Maximum zone-centre phonon frequency without LO shift and transverse speed of sound of crystals of space group Cmmm

Below are 10 crystals of space group Cmmm. For each, maximum zone-centre phonon frequency without LO shift and transverse speed of sound were computed with PBEsol in the unnamed code.

| crystal | max. phonon at Γ, no LO shift (cm⁻¹) | transverse speed of sound (km/s) |
|---|---|---|
| HfGeO4 | 794.04 | 3.792 |
| TiTaMo4 | 266.33 | 3.157 |
| Sc2BiF9 | 600.90 | 3.025 |
| HfTaMo4 | 272.24 | 2.921 |
| Zr3GeO8 | 777.07 | 4.271 |
| AlMoO4 | 845.49 | 5.143 |
| GeSnO4 | 773.76 | 4.013 |
| Al4Ni3Ag | 358.91 | 3.026 |
| GaMoO4 | 811.86 | 4.284 |
| InMoO4 | 775.26 | 3.554 |

- At the top for transverse speed of sound stands AlMoO4, with 5.143 km/s. At the bottom stands HfTaMo4, with 2.921 km/s.
- Sort the rows by transverse speed of sound, and the maximum zone-centre phonon frequency without LO shift mostly rises along with it.
- TiTaMo4 breaks the tendency. With 3.157 km/s, its transverse speed of sound is higher than the 3.025 km/s of Sc2BiF9. Its maximum zone-centre phonon frequency without LO shift of 266.33 cm⁻¹ is lower than the 600.90 cm⁻¹ of Sc2BiF9.
- Going down a group gives AlMoO4 5.143 km/s, GaMoO4 4.284 km/s, InMoO4 3.554 km/s. The transverse speed of sound goes down every time.
- The mean transverse speed of sound is 4.176 km/s for the 6 crystals that contain oxygen, and 3.032 km/s for the rest.
- In transverse speed of sound, Sc2BiF9 and Al4Ni3Ag are close, at 3.025 km/s and 3.026 km/s. In maximum zone-centre phonon frequency without LO shift they are far apart, at 600.90 cm⁻¹ and 358.91 cm⁻¹.